Calculated values, PBEsol+D3(BJ) in PySCF: band gaps for 10 crystals with the wurtzite structure, one row per crystal. All geometries come from an earlier relaxation with PBEsol. Unlike the other columns, the mean atomic mass is not computed but read off the formula.

| crystal | band gap (eV) | mean atomic mass (u) |
|---|---|---|
| ZnTe | 1.30 | 96.49 |
| InP | 0.60 | 72.90 |
| ZnO | 0.61 | 40.69 |
| InSb | 0.00 | 118.29 |
| InAs | 0.00 | 94.87 |
| ZnS | 2.09 | 48.72 |
| AlN | 4.19 | 20.49 |
| InN | 0.00 | 64.41 |
| LiF | 7.51 | 12.97 |
| GeC | 2.44 | 42.32 |

I see a tendency for the mean atomic mass to be lower where the band gap is larger. I note ZnTe as an exception. Against InN, it has the larger band gap (1.30 eV against 0.00 eV), while its mean atomic mass is higher (96.49 u against 64.41 u). There is one more case of this kind. Although the band gap of ZnS (2.09 eV) is larger than that of ZnO (0.61 eV), the mean atomic mass of ZnS is higher, 48.72 u compared with 40.69 u for ZnO. Averaged over the 4 crystals that contain indium, the band gap is 0.15 eV. For the rest it is 3.02 eV.